Below are the gap between filled and empty levels and maximum atomic spin moment of 9 indium vacancies, all computed with HSE06 using VASP 6.6.1. All crystal structures had been relaxed with another method, PBE, before these runs.

| crystal | crystal structure | defect | gap between filled and empty levels (eV) | max. spin moment of an atom (μB) |
|---|---|---|---|---|
| Sc3AlIn2N6 | P3m1 | In vacancy (site 2 of 2), cell of 35 atoms | 0.885 | 0.62 |
| Ba4In2Te2S5 | P4/mbm | In vacancy, cell of 25 atoms | 0.680 | 0.43 |
| GaIn3N4 | P3m1 | In vacancy (site 2 of 3), cell of 31 atoms | 0.624 | 0.58 |
| Al3GaIn2N6 | P3m1 | In vacancy (site 2 of 2), cell of 35 atoms | 0.544 | 0.54 |
| GaIn2N3 | P3m1 | In vacancy (site 3 of 4), cell of 35 atoms | 0.423 | 0.55 |
| Al2InN3 | Cm | In vacancy (site 1 of 2), cell of 35 atoms | 0.383 | 0.52 |
| In3AsP2 | Imm2 | In vacancy (next to 2 As and 2 P), cell of 29 atoms | 0.162 | 0.24 |
| In2AsP | R3m | In vacancy (next to 1 As and 3 P), cell of 27 atoms | 0.110 | 0.19 |
| GaInCu2O4 | P-3m1 | In vacancy, cell of 31 atoms | 0.000 | 0.29 |

Maximum atomic spin moment and gap between filled and empty levels mostly rise together: a larger maximum atomic spin moment usually means a larger gap between filled and empty levels. Compare the In vacancy in GaIn2N3 and the In vacancy in Ba4In2Te2S5: the maximum atomic spin moment of the In vacancy in GaIn2N3 is larger (0.55 μB against 0.43 μB), but its gap between filled and empty levels is smaller (0.423 eV against 0.680 eV). The 5 crystals that contain nitrogen have a mean gap between filled and empty levels of 0.572 eV, the others one of 0.238 eV.